Computed effective electron mass and minimum direct gap for crystals of space group Cmcm

The effective electron mass and minimum direct gap shown here for 10 crystals of space group Cmcm come from PBE calculations run in CP2K. For the structures, we relied on a prior relaxation with PBEsol. The mean atomic mass is taken from the formula rather than from the calculations.

| crystal | electron mass (mₑ) | minimum direct gap (eV) | mean atomic mass (u) |
|---|---|---|---|
| Li2SeO4 | 0.7 | 3.75 | 22 |
| TaCuO3 | 1.6 | 1.25 | 58 |
| TaSbO5 | 0.4 | 1.28 | 55 |
| Li2TeO4 | 0.6 | 2.34 | 29 |
| RbY2CuS4 | 0.7 | 1.04 | 57 |
| NaBF4 | 0.6 | 8.26 | 18 |
| Al2SnO5 | 0.4 | 3.39 | 32 |
| AgBF4 | 0.6 | 3.25 | 32 |
| RbBF4 | 0.6 | 7.65 | 29 |
| Li2SO4 | 0.7 | 6.57 | 16 |

- Among these, NaBF4 has the largest minimum direct gap (8.26 eV) and RbY2CuS4 has the smallest minimum direct gap (1.04 eV).
- In most cases, the crystals with a higher mean atomic mass show a smaller minimum direct gap.
- Al2SnO5 and Li2TeO4 go against the trend. With 32 u against 29 u, Al2SnO5 has the higher mean atomic mass, yet its minimum direct gap of 3.39 eV is larger than the 2.34 eV of Li2TeO4.
- The mean minimum direct gap is 6.39 eV across the 3 crystals that contain boron, compared with 2.80 eV across the others.
- Here the minimum direct gap falls steadily as one element moves down its group: Li2SO4 6.57 eV, Li2SeO4 3.75 eV, Li2TeO4 2.34 eV.